# Minimum direct gaps across crystals of two elements, computed values

For 8 crystals of two elements we computed the minimum direct gaps with mBJ in VASP 6.6.1, and the results are collected in the table. Before these calculations, the structures had already been relaxed with PBE. The mean atomic mass in the table is not a result of the calculations but follows directly from the formula.

| crystal | structure | minimum direct gap (eV) | mean atomic mass (u) |
|---|---|---|---|
| Ta2O5 | Cmmm | 4.063 | 63 |
| SnF2 | fluorite | 4.404 | 52 |
| ZrO2 | P2_1/c | 4.652 | 41 |
| NiF2 | rutile | 6.395 | 32 |
| TiO2 | Pbca | 3.241 | 27 |
| SiO2 | Cc | 8.782 | 20 |
| SiO2 | C222_1 | 8.732 | 20 |
| CO2 | P6_222 | 7.648 | 15 |

A smaller minimum direct gap is usually found in the crystals with a higher mean atomic mass, although not in every case. Compare SnF2 with TiO2. Although SnF2 has a higher mean atomic mass (52 u versus 27 u), its minimum direct gap is larger (4.404 eV versus 3.241 eV). The largest minimum direct gap belongs to SiO2 (Cc) (8.782 eV), the smallest minimum direct gap to TiO2 (3.241 eV).